### Results for crystals of space group P-3m1: minimum optical phonon frequency, density of states near the Fermi level and bulk modulus

For 14 crystals of space group P-3m1, the minimum optical phonon frequency, density of states near the Fermi level and bulk modulus were computed at the PBE+D3(BJ) level in the unnamed code and are listed here.

\begin{tabular}{lrrr}
\hline
crystal & min. optical phonon at Γ (cm⁻¹) & DOS within 0.2 eV of the Fermi level (states/eV per atom) & bulk modulus (GPa) \\
\hline
PtP2 & 192 & 0.3 & 159.41 \\
PtSb2 & 113 & 0.5 & 80.67 \\
HfTiSe4 & 30 & 0.2 & 38.57 \\
GeSeS & 29 & 0.2 & 39.00 \\
PtPb2 & 70 & 0.5 & 50.78 \\
TaSnSe4 & 26 & 0.3 & 40.55 \\
TiPtS4 & 46 & 0.2 & 48.81 \\
PtSn2 & 99 & 0.5 & 69.11 \\
Nb2SnS6 & 30 & 0.5 & 45.61 \\
HfTiTe4 & 31 & 0.4 & 35.86 \\
PtAs2 & 130 & 0.4 & 96.11 \\
LiTi3S6 & 39 & 0.4 & 53.59 \\
PtPbS4 & 31 & 0.2 & 48.63 \\
Ge3Se2S4 & 23 & 0.1 & 40.26 \\
\hline
\end{tabular}

PtP2 came out with the highest bulk modulus, 159.41 GPa, while HfTiTe4 had the lowest bulk modulus, 35.86 GPa. On the whole, the bulk modulus tended to be higher where the minimum optical phonon frequency was higher. HfTiTe4 and TaSnSe4 went against the tendency. The minimum optical phonon frequency was higher for HfTiTe4 (31 cm⁻¹) than for TaSnSe4 (26 cm⁻¹), while the bulk modulus of HfTiTe4 (35.86 GPa) was lower than that of TaSnSe4 (40.55 GPa). Another case that did not fit was HfTiSe4 compared with Ge3Se2S4. With 30 cm⁻¹, HfTiSe4 had the higher minimum optical phonon frequency of the two (Ge3Se2S4: 23 cm⁻¹). Its bulk modulus, however, was lower, with 38.57 GPa for HfTiSe4 and 40.26 GPa for Ge3Se2S4. The bulk modulus fell steadily along PtP2 159.41 GPa, PtAs2 96.11 GPa, PtSb2 80.67 GPa, a series in which one element was replaced by the next one down its group.